Maximum atomic spin moment and density of states near the Fermi level for crystals that contain oxygen

The table below lists the maximum atomic spin moment and density of states near the Fermi level of 13 crystals that contain oxygen, calculated with LDA+U in GPAW 26.7.0. The crystal structures had been relaxed with PBEsol before these calculations.

```
crystal                    max. spin moment of an atom (μB)  DOS within 0.2 eV of the Fermi level (states/eV per atom)
BaYCuRuO5 (P4mm)                                        0.0                                                      0.430
In2CuSnO6 (P-6m2)                                       0.7                                                      0.132
TiVO4 (I-4m2)                                           1.1                                                      0.537
V2TeO2 (I4_1md)                                         1.9                                                      0.357
CoHgSeO (P3m1)                                          2.3                                                      0.439
SrCoO3 (cubic perovskite)                               2.3                                                      0.554
CoO (rock salt)                                         2.7                                                      1.716
BaYCrCuO5 (P4mm)                                        2.8                                                      0.161
MgFeO3 (R-3)                                            3.6                                                      0.314
Sr2MnFeO6 (P4/mmm)                                      3.6                                                      0.207
MnCoCu2O4 (I-4m2)                                       4.0                                                      0.538
Ba2FeMoO6 (Fm-3m)                                       4.0                                                      0.175
VMnB2O6 (R-3)                                           4.2                                                      0.330
```

At the upper end of the density of states near the Fermi level values is CoO with 1.716 states/eV per atom. At the lower end is In2CuSnO6 with 0.132 states/eV per atom. The maximum atomic spin moment and the density of states near the Fermi level vary largely independently of each other in these data. Of the crystals listed, 4 contain cobalt. Their mean density of states near the Fermi level is 0.812 states/eV per atom, while the others have a mean of 0.294 states/eV per atom.